### Calculated effective electron mass, band gap and formation energy for crystals that contain scandium

Below are 13 crystals that contain scandium. For each, the table gives effective electron mass, band gap and formation energy as calculated with r2SCAN in the unnamed plane-wave code.

| crystal | structure | electron mass (mₑ) | band gap (eV) | formation energy (eV/atom) |
|---|---|---|---|---|
| ScAl2In3N6 | P31m | 0.21 | 1.71 | -0.84 |
| La2Sc2Ga2InN7 | Imm2 | 0.83 | 0.84 | -0.91 |
| YSc2In3N6 | Imm2 | 0.32 | 1.00 | -0.97 |
| ScGa2InS6 | Imm2 | 0.19 | 0.56 | -1.03 |
| ScBN2 | Pmc2_1 | 1.02 | 1.79 | -1.19 |
| YSc8AlGa2N12 | C2/m | 0.28 | 0.75 | -1.70 |
| ScGaCu2O4 | P-3m1 | 0.50 | 1.39 | -2.02 |
| ScZn3InO6 | R3m | 0.26 | 1.84 | -2.12 |
| Li2ScAlO4 | P-3m1 | 0.51 | 4.14 | -2.84 |
| ScAl2GaO6 | R3 | 0.50 | 5.30 | -3.10 |
| Sc5Ga3O12 | R3 | 0.62 | 4.96 | -3.14 |
| Ba2Sc3GaO8 | P3 | 0.51 | 3.70 | -3.15 |
| LaScAl2O6 | I-42m | 1.31 | 3.50 | -3.48 |

ScAl2GaO6 has the largest band gap in the table, 5.30 eV. ScGa2InS6 has the smallest band gap, 0.56 eV. A higher formation energy mostly goes with a smaller band gap in this table. ScAl2In3N6 goes against this: its formation energy is higher than that of YSc8AlGa2N12 (-0.84 eV/atom against -1.70 eV/atom), yet its band gap is larger (1.71 eV against 0.75 eV). Mean band gap: 3.55 eV for the 7 crystals that contain oxygen, 1.11 eV for the rest.